For 10 crystals of space group C2/m, the volume per atom and Poisson's ratio were calculated in SIESTA with LDA, and the table collects the results. The mean atomic mass came from the formula, not from the calculations.

```
crystal    volume per atom (Å³)  Poisson's ratio  mean atomic mass (u)
Te                       31.408           0.4172                 127.6
InTe                     29.405           0.2940                 121.2
InSe                     24.629           0.2943                  96.9
In2SeS                   23.369           0.2931                  85.2
W2Te3Se                  23.257           0.1873                 138.2
PtSnS4                   19.658           0.2413                  73.7
TiNbMo2                  15.623           0.3685                  83.2
Sr2ZrSnO6                13.259           0.3103                  48.1
ZnNiPt2                  13.174           0.3415                 128.6
Mg2SiGeO6                 8.504           0.2702                  24.5
```

Te had the highest Poisson's ratio, 0.4172, and W2Te3Se the lowest, 0.1873. The values showed no evident connection between Poisson's ratio and volume per atom. The mean Poisson's ratio was 0.2582 for the 3 crystals that contain selenium, against 0.3204 for the rest. Volumes from LDA are usually a little smaller than measured ones, which makes the densities slightly too high.